## Crystals that contain arsenic: minimum direct gap and birefringence

We compute the minimum direct gap and birefringence of 7 crystals that contain arsenic with PBEsol, using Quantum ESPRESSO 7.5, and collect the results in the table.

| crystal | structure | minimum direct gap (eV) | birefringence, extraordinary less ordinary index |
|---|---|---|---|
| Sr3AsCl3 | Pm-3m | 1.49 | 0.000 |
| ZrRhAs | half-Heusler | 1.41 | 0.000 |
| NaSrAs | half-Heusler | 1.48 | 0.000 |
| Al2AsP | R3m | 2.12 | 0.001 |
| Cs2AgAsCl6 | Fm-3m | 2.24 | 0.000 |
| CsAsF6 | R-3 | 5.10 | 0.014 |
| RbAsF6 | R-3 | 4.95 | 0.014 |

Crystals with a higher birefringence mostly have a larger minimum direct gap as well. One exception involves Al2AsP and Cs2AgAsCl6. The birefringence of Al2AsP is higher (0.001 against 0.000), but its minimum direct gap is smaller (2.12 eV against 2.24 eV). The table places CsAsF6 at the top in minimum direct gap, with 5.10 eV, and ZrRhAs at the bottom, with 1.41 eV.